**Longitudinal speed of sound and elastic constant C33 computed for a set of crystals that contain strontium**

We calculated the longitudinal speed of sound and elastic constant C33 of 6 crystals that contain strontium with optB88-vdW. The runs were done in SIESTA. The table below collects the results.

| crystal | structure | longitudinal speed of sound (km/s) | C33 (GPa) |
|---|---|---|---|
| BaSrF4 | R-3m | 5.01 | 117 |
| SrPbF4 | R-3m | 4.29 | 116 |
| K2SrSb2O7 | I4/mmm | 5.69 | 142 |
| Sr2NF | R-3m | 5.06 | 93 |
| SrCuO2 | P4/mmm | 6.03 | 169 |
| SrZnO2 | P4/mmm | 5.78 | 164 |

The elastic constant C33 reaches its maximum of 169 GPa for SrCuO2. Its minimum, 93 GPa, belongs to Sr2NF. A higher elastic constant C33 usually goes with a higher longitudinal speed of sound in this set.

BaSrF4 and Sr2NF run against this trend. BaSrF4 has the higher elastic constant C33 (117 GPa against 93 GPa). Yet its longitudinal speed of sound is lower (5.01 km/s against 5.06 km/s). The mean elastic constant C33 is 158 GPa over the 3 crystals that contain oxygen. It is 109 GPa over the remaining crystals.